**Reading a table of films with (110) faces: electron affinity and band gap**

The electron affinity and band gap of 7 films with (110) faces appear in the table that follows. They come from calculations with PBEsol, carried out in VASP.

```
crystal        crystal structure             film  electron affinity (eV)  band gap (eV)
SnS2(110)                  I-42d            6.1 Å                   5.358            1.1
ZnO(110)             zinc blende            8.0 Å                   4.788            1.2
Cu2SiS3(110)              Cmc2_1           10.9 Å                   4.331            1.0
SiGe2Sn(110)               I-42d  6.2 Å, H-capped                   3.405            1.3
Sc3InN4(110)              P4/mmm           11.3 Å                   3.145            0.8
Li3Sb(110)                 Fm-3m           11.5 Å                   3.132            0.9
Na3Cu2F5(110)             I4/mmm            7.1 Å                   2.677            0.6
```

Looking down the band gap column, the values run from 0.6 eV for Na3Cu2F5(110) up to 1.3 eV for SiGe2Sn(110). The electron affinity and the band gap broadly rise together: the crystals with a larger electron affinity are, for the most part, those with a larger band gap. This does not hold for every pair. Although the electron affinity of SnS2(110) (5.358 eV) is larger than that of SiGe2Sn(110) (3.405 eV), the band gap of SnS2(110) is smaller: 1.1 eV against 1.3 eV.